# Distance to the site's neighbours and change in volume per atom of boron-doped crystals

Here are the distance to the site's neighbours and change in volume per atom for 9 boron-doped crystals. All values were calculated with r2SCAN+D3(BJ)-ATM, using the unnamed code.

```
crystal    crystal structure                     defect  mean distance to neighbours (Å)  change in volume (%)
Cu2ZnSnS4                I-4  B-doped, cell of 32 atoms                           1.9786                -4.868
InGaZnO4                 R3m  B-doped, cell of 28 atoms                           1.7619                -3.008
MgCu2SiS4             Pmn2_1  B-doped, cell of 32 atoms                           1.9446                -2.281
ZnS              zinc blende  B-doped, cell of 54 atoms                           2.0035                -1.181
Ba3SiO5               I4/mcm  B-doped, cell of 72 atoms                           1.5106                -1.015
ZrTa3C4                Pm-3m  B-doped, cell of 32 atoms                           2.2623                 0.514
V2AlC               P6_3/mmc  B-doped, cell of 32 atoms                           2.0411                 0.584
HfTaC2                  R-3m  B-doped, cell of 28 atoms                           2.2886                 0.655
NbWSi2C4                P3m1  B-doped, cell of 32 atoms                           2.0899                 0.889
```

On the whole, the distance to the site's neighbours tends to be larger where the change in volume per atom is larger. B-doped Ba3SiO5 and B-doped Cu2ZnSnS4 go against this. The change in volume per atom of B-doped Ba3SiO5 is larger (-1.015 % against -4.868 %), but its distance to the site's neighbours is smaller than that of B-doped Cu2ZnSnS4 (1.5106 Å against 1.9786 Å). Taking the 4 crystals that contain carbon on their own, their distance to the site's neighbours averages 2.1705 Å, against 1.8398 Å for the rest.